Computed maximum zone-centre phonon frequency without LO shift, volume per atom, density and minimum optical phonon frequency of crystals that contain gallium

The table below lists the maximum zone-centre phonon frequency without LO shift, volume per atom, density and minimum optical phonon frequency of 12 crystals that contain gallium, all calculated with r2SCAN+D3(BJ) in the unnamed code.

```
crystal    structure  max. phonon at Γ, no LO shift (cm⁻¹)  volume per atom (Å³)  density (g/cm³)  min. optical phonon at Γ (cm⁻¹)
GaAlN2         P-4m2                                716.10                  10.8             4.80                           264.20
GaInO3        Cmc2_1                                725.24                  12.3             6.27                            73.06
Ga3AlAs4       P-4m2                                390.26                  22.5             4.95                            71.47
GaS             C2/m                                376.77                  21.7             3.89                            66.35
GaSe            C2/m                                313.44                  24.7             5.00                            52.35
GaCuO2      P6_3/mmc                                776.89                  10.8             6.37                            51.75
Al4GaSb5         R3m                                335.88                  28.9             4.52                            36.96
AgGaS2         I-42d                                367.93                  21.2             4.74                            31.43
GaInTe3       Cmc2_1                                230.77                  32.2             5.85                            24.31
Ga2TeSe        P-6m2                                299.18                  27.4             5.25                            18.17
GaSe        P6_3/mmc                                310.68                  24.6             5.02                            17.92
Y3Sc4GaN8       Pmmm                                696.66                  12.3             5.29                            16.04
```

The highest density in the table belongs to GaCuO2 (6.37 g/cm³), and the lowest to GaS (3.89 g/cm³). The minimum optical phonon frequencies and densities listed here do not follow each other in any evident way.